### Poisson's ratio and volume per atom of crystals of space group Imm2

The Poisson's ratio and volume per atom of 17 crystals of space group Imm2 follow. They were calculated with LAMMPS, using Stillinger-Weber. Unlike the other columns, the mean atomic mass follows from the formula.

| crystal | mean atomic mass (u) | Poisson's ratio | volume per atom (Å³) |
|---|---|---|---|
| Cd4HgTe5 | 129 | 0.3081 | 33.92 |
| Cd4HgTe4Se | 124 | 0.3052 | 32.66 |
| Cd4HgTe4S | 119 | 0.3091 | 31.89 |
| Cd3Te2Se | 112 | 0.2863 | 31.76 |
| ZnHg2Te2S | 126 | 0.3617 | 28.56 |
| Hg7Se6S | 136 | 0.3381 | 27.69 |
| Hg3SeS2 | 124 | 0.3405 | 26.08 |
| ZnCd2Se3 | 88 | 0.2755 | 25.94 |
| ZnCd2TeS2 | 80 | 0.2823 | 25.91 |
| Hg5SeS4 | 121 | 0.3414 | 25.68 |
| Zn3TeSeS | 72 | 0.3241 | 23.84 |
| Zn2CdHg2S5 | 80 | 0.3299 | 22.86 |
| Zn5TeSe2S2 | 68 | 0.3391 | 22.83 |
| Zn3Cd4S7 | 62 | 0.2803 | 22.61 |
| Zn7Se6S | 69 | 0.3132 | 22.38 |
| Zn5TeSeS3 | 63 | 0.3523 | 22.26 |
| Zn5SeS4 | 53 | 0.3457 | 20.51 |

In most cases a larger volume per atom goes with a higher mean atomic mass. This is a tendency, not a law. An exception: Cd4HgTe4Se has a larger volume per atom than Hg7Se6S (32.66 Å³ against 27.69 Å³). Its mean atomic mass is lower all the same (124 u against 136 u). Cd3Te2Se is also an exception. Its volume per atom is larger than that of Hg3SeS2, 31.76 Å³ against 26.08 Å³. Yet its mean atomic mass is lower: 112 u against 124 u. Crystals that contain sulfur: 13 entries, mean volume per atom 24.85 Å³. All others: mean volume per atom 31.07 Å³. Of all entries, Cd4HgTe5 has the largest volume per atom: 33.92 Å³. At the other end is Zn5SeS4, with 20.51 Å³. A close volume per atom does not imply a close mean atomic mass. For Hg3SeS2 the values are 26.08 Å³ and 124 u. For ZnCd2Se3 they are 25.94 Å³ and 88 u.